The table lists the mean nearest-neighbour distance and surface energy of 8 films that contain bromine, calculated with PET-OMat-S in UPET 0.3.1.

\begin{tabular}{lrrrr}
\hline
crystal & crystal structure & film & mean nearest-neighbour distance (Å) & surface energy (J/m²) \\
\hline
Sr2CuBr2O2(100) & I4/mmm & 10.0 Å & 2.41 & 0.8 \\
Ca2SbBr(11-20) & P-6m2 & 7.9 Å & 3.01 & 0.3 \\
K3I2Br(10-10) & P-3m1 & 4.3 Å & 3.27 & 0.2 \\
GaAgBrN(11-20) & R3m & 8.3 Å & 2.11 & 0.2 \\
Li4BrCl3(010) & C2/m & 3.6 Å & 2.31 & 0.2 \\
K2BrCl(110) & P4/mmm & 6.6 Å & 3.19 & 0.1 \\
Hg2PBr(11-20) & R3m & 6.5 Å & 2.48 & 0.0 \\
K2PtBr6(111) & Fm-3m & 6.1 Å & 2.71 & 0.0 \\
\hline
\end{tabular}

The largest mean nearest-neighbour distance in the table is found for K3I2Br(10-10) (3.27 Å), the smallest for GaAgBrN(11-20) (2.11 Å). Within this set of crystals, the surface energy cannot be inferred from the mean nearest-neighbour distance, since no clear connection between the two is present.